The following values are calculated, not measured: band gaps for 9 crystals that contain bromine, obtained with HSE06 in PySCF 2.15.1. The geometries used here come from an earlier relaxation with PBE. For clarity, the mean atomic mass is derived from the formula and is not a calculated result.

```
crystal,band gap (eV),mean atomic mass (u)
LaBr3 (P6_3/m),4.56,94.66
Ag3BrCl2 (P-6m2),1.54,79.07
LiBr (rock salt),5.99,43.42
Ag3IBr2 (P-3m1),1.38,101.72
LaYBr6 (P-6),4.06,88.41
Rb3BrCl2 (P-6m2),5.38,67.87
AuBr (I4_1/amd),2.70,138.44
K3IBr2 (P-3m1),4.65,67.33
CsBa2AsBr2 (P-6m2),1.52,107.05
```

As a rule, though not without exceptions, a higher mean atomic mass goes together with a smaller band gap in this table. This does not hold for LaBr3 and Ag3BrCl2. Although the mean atomic mass of LaBr3 is higher (94.66 u compared with 79.07 u), its band gap is larger (4.56 eV compared with 1.54 eV). Ag3IBr2 shows the smallest band gap (1.38 eV), and LiBr the largest (5.99 eV).